Point defects in crystals that contain rhenium: substitution energy and density of states near the Fermi level

Calculations with PBEsol in VASP supply the substitution energy and density of states near the Fermi level of 14 point defects in crystals that contain rhenium, which the following table sets side by side.

```
crystal     crystal structure                             defect  substitution energy (eV)  DOS within 0.4 eV of the Fermi level (states/eV per atom)
Re                        hcp         Mo-doped, cell of 36 atoms                       0.5                                                       0.85
AlRe3                    Cmcm          C-doped, cell of 24 atoms                       2.8                                                       0.66
MgTaZnRe                F-43m         Cr-doped, cell of 32 atoms                       1.1                                                       0.62
ReW6                     C2/m         Mo-doped, cell of 28 atoms                      -0.3                                                       0.59
ReSi                    P2_13         Ru-doped, cell of 32 atoms                      -0.6                                                       0.59
Be4GaRe                 F-43m         Zn-doped, cell of 24 atoms                       0.3                                                       0.47
Nb3ReSe8                    –  Ta-doped, sheet, cell of 36 atoms                       0.1                                                       0.43
TiReSi                  P-62m         Mo-doped, cell of 27 atoms                       0.4                                                       0.35
Re2C                 P6_3/mmc         Mn-doped, cell of 24 atoms                       0.3                                                       0.29
Re3MoTe4S4                R3m         Br-doped, cell of 24 atoms                       1.6                                                       0.22
RuReB4                  P-6m2         Mn-doped, cell of 24 atoms                      -0.2                                                       0.21
ReB2                 P6_3/mmc          C-doped, cell of 24 atoms                       1.5                                                       0.18
ReWO6                    Pmma          N-doped, cell of 32 atoms                       4.1                                                       0.14
ReW2O9                   Cmmm         Nb-doped, cell of 24 atoms                      -1.2                                                       0.08
```

The highest substitution energy belongs to N-doped ReWO6 (4.1 eV) and the lowest to Nb-doped ReW2O9 (-1.2 eV). We find no obvious pattern linking the substitution energy to the density of states near the Fermi level across the table. All defects here carry no charge, and their energies assume that atoms are exchanged with the pure elements.